The following table contains formation energy, Debye temperature and elastic constant C11 for 8 crystals that contain oxygen. The values were calculated with the unnamed plane-wave code at the LDA level. The mean atomic mass given in the table is derived from the formula, not from the calculations.

| crystal | mean atomic mass (u) | formation energy (eV/atom) | elastic Debye temperature (K) | C11 (GPa) |
|---|---|---|---|---|
| MgSiO3 (R-3) | 20 | -3.1291 | 945.8 | 462 |
| ScGaO3 (R-3) | 33 | -3.0120 | 624.8 | 364 |
| AlInO3 (cubic perovskite) | 38 | -2.1757 | 594.9 | 318 |
| MgIn2O4 (spinel) | 45 | -2.1685 | 461.8 | 216 |
| NaSbO3 (cubic perovskite) | 39 | -1.7412 | 663.8 | 400 |
| Cs2RbTaO8 (I-42m) | 55 | -1.7194 | 201.5 | 84 |
| CsRb2TaO8 (I-42m) | 51 | -1.7166 | 231.5 | 90 |
| Rb3TaO8 (I-42m) | 47 | -1.7133 | 253.7 | 96 |

The elastic constant C11 ranges from 84 GPa for Cs2RbTaO8 to 462 GPa for MgSiO3. Without exception, the sequence of the crystals by Debye temperature is identical to their sequence by elastic constant C11. For the 3 crystals that contain tantalum, the elastic constant C11 averages 90 GPa, whereas the remaining crystals average 352 GPa.